### Calculated values of gap between filled and empty levels, change in volume per atom, substitution energy and distance to the site's neighbours across germanium-doped crystals that contain oxygen

The table that follows reports the gap between filled and empty levels, change in volume per atom, substitution energy and distance to the site's neighbours of 9 germanium-doped crystals that contain oxygen, each calculated with r2SCAN in the unnamed plane-wave code.

| crystal | crystal structure | defect | gap between filled and empty levels (eV) | change in volume (%) | substitution energy (eV) | mean distance to neighbours (Å) |
|---|---|---|---|---|---|---|
| Ba2In2O5 | Ima2 | Ge-doped, cell of 36 atoms | 0.000 | -2.52 | 1.0 | 1.985 |
| Ti3PbO7 | P2_1/m | Ge-doped, cell of 44 atoms | 1.810 | -1.00 | 0.8 | 2.313 |
| Ca3SnO | Pm-3m | Ge-doped, cell of 40 atoms | 0.158 | -0.86 | 0.4 | 3.367 |
| Ca2In2O5 | Ima2 | Ge-doped, cell of 36 atoms | 0.000 | -0.50 | 0.6 | 1.794 |
| InBiO3 | R3c | Ge-doped, cell of 40 atoms | 1.207 | -0.23 | 1.1 | 2.296 |
| MgSiO3 | C2/c | Ge-doped, cell of 60 atoms | 5.216 | 0.69 | 3.6 | 1.756 |
| Zn2GaNO2 | Cmc2_1 | Ge-doped, cell of 36 atoms | 0.000 | 0.76 | 1.5 | 1.834 |
| AlGa3O6 | R3 | Ge-doped, cell of 40 atoms | 0.000 | 1.23 | 3.4 | 2.053 |
| ZrO2 | P2_1/c | Ge-doped, cell of 24 atoms | 1.050 | 3.38 | 9.9 | 2.350 |

No clear connection between the substitution energy and the gap between filled and empty levels emerges from these values. The defect energies are for neutral defects, where atoms are exchanged with the pure elements.